To get a feel for how such data can be read, we start from a table of 11 crystals of space group C2/m. Their mean nearest-neighbour distance and formation energy were calculated with PBEsol in VASP 6.6.1. The mean atomic mass in the table is not a result of the calculations. It follows directly from the chemical formula.

| crystal | mean atomic mass (u) | mean nearest-neighbour distance (Å) | formation energy (eV/atom) |
|---|---|---|---|
| TiAl5 | 30 | 2.783 | −0.15 |
| La2V2O9 | 40 | 1.912 | −2.58 |
| Hf2Ti3NbN6 | 56 | 2.155 | −1.83 |
| SiGe2 | 58 | 2.384 | 0.01 |
| Ni2Cu5 | 62 | 2.479 | 0.01 |
| Ni3Pd2 | 78 | 2.507 | 0.05 |
| Cs2TeSe4 | 101 | 2.799 | −0.65 |
| HfPtSn2Se8 | 104 | 2.580 | −0.56 |
| Co3AuSn4 | 106 | 2.549 | −0.12 |
| Cs4NiPdBi4 | 153 | 3.008 | −0.32 |
| Hg3Sn | 180 | 3.049 | 0.00 |

- If we sort the table by mean nearest-neighbour distance, Hg3Sn comes out on top with 3.049 Å, and La2V2O9 sits at the bottom with 1.912 Å.
- The mean atomic mass and the mean nearest-neighbour distance generally go up together here: where the mean atomic mass is higher, the mean nearest-neighbour distance is usually larger too.
- The comparison of Ni2Cu5 with TiAl5 goes against the trend. Although Ni2Cu5 has the higher mean atomic mass of the two, 62 u rather than 30 u, its mean nearest-neighbour distance is smaller: 2.479 Å against 2.783 Å.

A calculation of this kind does not reveal whether each crystal can be made in practice, and some of the crystals here exist only on paper.